We calculate the mean nearest-neighbour distance, degree of spin polarisation near the Fermi level and formation energy of 9 crystals that contain tin. We use PBEsol and run the calculations in VASP. The table below shows the results. Mean atomic mass is a property of the formula. It is not an output of the calculations.

| crystal | mean nearest-neighbour distance (Å) | degree of spin polarisation (%) | mean atomic mass (u) | formation energy (eV/atom) |
|---|---|---|---|---|
| Sr2RuSnO6 (C2/m) | 2.0933 | 99.20 | 49 | -2.077 |
| Sr2VSnS6 (P-3m1) | 2.5797 | 94.21 | 54 | -1.088 |
| Pr2Au2Sn (P4/mbm) | 2.9339 | 82.38 | 159 | -0.761 |
| EuSn3 (Cu3Au type) | 3.3046 | 29.36 | 127 | -0.611 |
| NbMnSn2 (P2_1) | 2.7125 | 3.48 | 96 | 0.012 |
| Mn3Ir3Sn2 (P4mm) | 2.6604 | 10.38 | 122 | 0.033 |
| MnCu2Sn (Ama2) | 2.5940 | 28.26 | 75 | 0.092 |
| Mn3Fe3Sn2 (P4mm) | 2.6353 | 14.26 | 71 | 0.096 |
| Fe3Mo3Sn2 (R-3m) | 2.5888 | 18.91 | 87 | 0.169 |

The degree of spin polarisation near the Fermi level ranges from 3.48 % for NbMnSn2 to 99.20 % for Sr2RuSnO6. The table shows a trend. The degree of spin polarisation near the Fermi level is usually lower in crystals whose formation energy is higher. An exception is Fe3Mo3Sn2 against NbMnSn2: Fe3Mo3Sn2 has the higher formation energy of the two (0.169 eV/atom against 0.012 eV/atom), yet its degree of spin polarisation near the Fermi level of 18.91 % is higher than that of NbMnSn2 (3.48 %).